## Calculated density of states near the Fermi level and Fermi velocity for crystals that contain nickel

We calculated density of states near the Fermi level and Fermi velocity for 13 crystals that contain nickel with LDA (VWN), using FLEUR MaX-R8.1, and put the results in the table below. For the structures, we started from ones relaxed with PBE. The mean atomic mass follows directly from the chemical formula, so no calculation was needed for it.

| crystal | structure | mean atomic mass (u) | DOS within 0.2 eV of the Fermi level (states/eV per atom) | mean Fermi velocity (×10⁵ m/s) |
|---|---|---|---|---|
| MnNi3 | Cu3Au type | 58 | 1.26 | 2.04 |
| CrNi3 | R-3m | 57 | 1.69 | 2.18 |
| NiSnPF | P4/mmm | 57 | 1.14 | 2.23 |
| FeNiPtRe | Pmmm | 124 | 1.42 | 2.41 |
| Ni3Pt | Cu3Au type | 93 | 1.75 | 2.43 |
| NiPd | R-3m | 83 | 1.74 | 2.70 |
| NiPt | R-3m | 127 | 1.64 | 3.10 |
| MnNi | P4/mmm | 57 | 0.80 | 3.46 |
| BeNi | CsCl type | 34 | 0.50 | 4.52 |
| ZnNi | CsCl type | 62 | 0.60 | 4.76 |
| AlNi2Sb | P4mm | 67 | 0.42 | 4.99 |
| NiSi | Pmmn | 43 | 0.29 | 5.74 |
| AlNi | CsCl type | 43 | 0.42 | 7.36 |

Crystals with a higher Fermi velocity mostly have a lower density of states near the Fermi level. It doesn't hold for Ni3Pt compared with MnNi3. Its Fermi velocity is higher (2.43 ×10⁵ m/s against 2.04 ×10⁵ m/s), yet its density of states near the Fermi level, at 1.75 states/eV per atom, is higher than that of MnNi3, at 1.26 states/eV per atom. The range of Fermi velocity runs from 2.04 ×10⁵ m/s for MnNi3 up to 7.36 ×10⁵ m/s for AlNi.